## A table of degree of spin polarisation near the Fermi level and net spin moment per atom for crystals of three elements

Here are the degree of spin polarisation near the Fermi level and net spin moment per atom I calculated for 17 crystals of three elements, using optB88-vdW as implemented in SIESTA 5.4.2. The geometries come from an earlier relaxation with PBE, not from these calculations. The mean atomic mass follows from the formula of each crystal and is not one of the calculated results.

```
crystal	structure	degree of spin polarisation (%)	mean atomic mass (u)	net moment per atom (μB)
MnCo2Pt	P4mm	18.78	92.0	1.7
Co2RhRu	P4/mmm	18.65	80.5	0.6
Co3HgC	Pm-3m	58.06	77.9	0.2
MnCo2Pd	P4mm	31.76	69.8	1.7
Zr3VN	Cmcm	3.67	67.7	0.4
MnNiAs2	P-3m1	22.47	65.9	0.6
AlCo2Ag	P-6m2	49.53	63.2	0.4
CoRu3Si4	Pm	0.61	59.3	0.1
Cr2GaCo	Heusler	60.48	58.2	1.5
MnFeCo2	Cmm2	17.84	57.2	1.9
Al2CoRh	P4/mmm	18.41	54.0	0.0
Cr2AsP	P-6m2	24.13	52.5	1.1
HfVO4	I-4m2	98.66	48.9	0.2
CrMoC2	P4/mmm	10.59	43.0	0.5
Mn3FeSi4	R3	44.66	41.6	0.3
SrCoO3	cubic perovskite	75.82	38.9	0.5
ScCrB4	Pmmm	26.72	23.4	0.2
```

Between the degree of spin polarisation near the Fermi level and the mean atomic mass I can see no clear relation in this table. Of all the crystals in the table, HfVO4 has the highest degree of spin polarisation near the Fermi level, at 98.66 %, while CoRu3Si4 has the lowest, at 0.61 %.